### Films that contain vanadium, calculated work function and maximum atomic spin moment

6 films that contain vanadium. Columns: work function and maximum atomic spin moment. Values calculated with AM05, run in SIESTA. Before the runs, all structures had been relaxed with PBE.

```
crystal         crystal structure                    film  work function (eV)  max. spin moment of an atom (μB)
VO2(100)                        –   9 Å, O at the surface                5.53                              1.33
V2O3(0001)                   R-3c                   7.2 Å                2.79                              2.00
CsVAs2Te7(100)                 C2                  15.9 Å                4.43                              1.75
V2SeO3(100)                     –  9 Å, Se at the surface                5.10                              1.41
V2SO3(100)                      –   9 Å, S at the surface                5.65                              1.36
TiVO4(100)                   Cmmm                   9.8 Å                5.82                              0.99
```

Where the maximum atomic spin moment is larger, the work function is mostly smaller. Exception: V2SO3(100) has the larger maximum atomic spin moment (1.36 μB vs 1.33 μB for VO2(100)), but its work function is larger (5.65 eV vs 5.53 eV).